Here are band gap and volume per atom for 7 crystals with the rock-salt structure that contain tellurium. The calculations used PBE+D3(BJ) and were carried out in the unnamed plane-wave code.

\begin{tabular}{lrr}
\hline
crystal & band gap (eV) & volume per atom (Å³) \\
\hline
BiTe & 0.0 & 33.0 \\
CdTe & 0.0 & 27.3 \\
PbTe & 0.7 & 33.9 \\
SnTe & 0.1 & 31.4 \\
SrTe & 1.7 & 36.3 \\
BaTe & 1.6 & 42.3 \\
HgTe & 0.0 & 27.5 \\
\hline
\end{tabular}

The volumes per atom mostly follow the band gaps. A crystal with a larger band gap usually has a larger volume per atom. SnTe and BiTe are one exception to this. The band gap of SnTe is larger (0.1 eV against 0.0 eV). Its volume per atom is smaller (31.4 Å³ against 33.0 Å³).